# Calculated transverse speed of sound, shear modulus, volume per atom and longitudinal speed of sound for crystals that contain iridium

Values of transverse speed of sound, shear modulus, volume per atom and longitudinal speed of sound for 6 crystals that contain iridium are given below. They were computed with SIESTA 5.4.2 using LDA.

| crystal | structure | transverse speed of sound (km/s) | shear modulus (GPa) | volume per atom (Å³) | longitudinal speed of sound (km/s) |
|---|---|---|---|---|---|
| IrSi2 | fluorite | 1.6 | 24.65 | 15.05 | 4.97 |
| Al2Ir | antifluorite | 2.3 | 43.83 | 16.33 | 5.02 |
| HfMnIrGe | F-43m | 2.2 | 70.91 | 14.12 | 4.68 |
| IrRuO4 | I4_1md | 3.1 | 94.81 | 10.16 | 6.78 |
| PdIr3 | Cu3Au type | 2.8 | 158.71 | 13.91 | 5.29 |
| CoIr | P4/mmm | 3.4 | 199.08 | 11.87 | 5.92 |

In most cases, the larger the volume per atom, the lower the transverse speed of sound. Al2Ir and IrSi2 do not follow this tendency. The volume per atom of Al2Ir is larger (16.33 Å³ vs. 15.05 Å³), yet its transverse speed of sound is higher than that of IrSi2 (2.3 km/s vs. 1.6 km/s). Among the crystals listed, volume per atom is largest for Al2Ir and smallest for IrRuO4, with 16.33 Å³ and 10.16 Å³ respectively.